Crystals of space group P-6m2: calculated volume per atom and Poisson's ratio

For 6 crystals of space group P-6m2, the table gives the volume per atom and Poisson's ratio as we calculate them with PET-MAD-S 1.6, using UPET.

\begin{tabular}{lrr}
\hline
crystal & volume per atom (Å³) & Poisson's ratio \\
\hline
KSn2AsBr2 & 31.007 & 0.285 \\
CuAg2Sn & 18.166 & 0.412 \\
Al3Cd & 17.570 & 0.376 \\
Zr2TiNbN4 & 11.063 & 0.203 \\
TaMoC2 & 10.977 & 0.235 \\
TaNbN2 & 10.631 & 0.214 \\
\hline
\end{tabular}

The volume per atom tends to rise with the Poisson's ratio: where the Poisson's ratio is higher, the volume per atom is mostly larger too. CuAg2Sn and KSn2AsBr2 go against this tendency: CuAg2Sn has the higher Poisson's ratio (0.412 against 0.285), yet its volume per atom is smaller, 18.166 Å³ against 31.007 Å³.